### Crystals that contain phosphorus and their calculated effective electron mass, volume per atom and effective hole mass

Listed below are the effective electron mass, volume per atom and effective hole mass of 12 crystals that contain phosphorus. The values were calculated with SIESTA at the PBE+D3(BJ) level.

| crystal | structure | electron mass (mₑ) | volume per atom (Å³) | hole mass (mₑ) |
|---|---|---|---|---|
| NaPF4 | Cmcm | 1.481 | 15.239 | 3.0 |
| Al4In3As4P3 | R3m | 0.094 | 24.234 | 0.3 |
| BaLiP | P-62m | 0.343 | 25.030 | 0.3 |
| Al2In3As3P2 | R3m | 0.060 | 25.376 | 0.1 |
| Al4As3P | Pm | 0.295 | 22.488 | 0.3 |
| Al6Sb3As2P | P31m | 0.127 | 25.734 | 0.2 |
| GaInP2 | P-4m2 | 0.084 | 23.204 | 0.2 |
| AlIn7P8 | P-42m | 0.078 | 25.237 | 0.2 |
| GaAlP2 | P-4m2 | 0.469 | 20.537 | 0.3 |
| LuTlPI | R3m | 0.583 | 30.198 | 0.5 |
| Ga4SbAsP2 | P-42m | 0.040 | 23.360 | 0.1 |
| Ba2NaLiP2 | P-62m | 0.314 | 26.389 | 0.3 |

The upper end of the volume per atom range is occupied by LuTlPI (30.198 Å³) and the lower end by NaPF4 (15.239 Å³). The effective hole mass and the volume per atom of the listed crystals do not appear to be correlated in any clear way.